### Results for crystals of space group R32 that contain oxygen: volume per atom and effective electron mass

We calculated the volume per atom and effective electron mass of 12 crystals of space group R32 that contain oxygen with r2SCAN, using VASP. The results are collected in the table.

```json
[
  {"crystal": "MgGeO3", "volume per atom (Å³)": 9.60, "electron mass (mₑ)": 0.330},
  {"crystal": "LaLuAl2O6", "volume per atom (Å³)": 10.44, "electron mass (mₑ)": 1.467},
  {"crystal": "BaSc2TiO6", "volume per atom (Å³)": 13.22, "electron mass (mₑ)": 1.135},
  {"crystal": "Al2PbB2O7", "volume per atom (Å³)": 14.16, "electron mass (mₑ)": 1.657},
  {"crystal": "HgSiO3", "volume per atom (Å³)": 10.69, "electron mass (mₑ)": 0.198},
  {"crystal": "CdSnO3", "volume per atom (Å³)": 13.00, "electron mass (mₑ)": 0.188},
  {"crystal": "GaInO3", "volume per atom (Å³)": 11.22, "electron mass (mₑ)": 0.208},
  {"crystal": "CaZrIn2O6", "volume per atom (Å³)": 13.06, "electron mass (mₑ)": 0.483},
  {"crystal": "LaYGa2O6", "volume per atom (Å³)": 11.45, "electron mass (mₑ)": 0.512},
  {"crystal": "LaAl2InO6", "volume per atom (Å³)": 10.48, "electron mass (mₑ)": 0.377},
  {"crystal": "KBe2BH2O3", "volume per atom (Å³)": 11.11, "electron mass (mₑ)": 0.734},
  {"crystal": "HfAl2PbO6", "volume per atom (Å³)": 10.40, "electron mass (mₑ)": 0.903}
]
```

The volume per atom was largest for Al2PbB2O7 (14.16 Å³) and smallest for MgGeO3 (9.60 Å³). Across the table, the effective electron mass gave no clear indication of the volume per atom.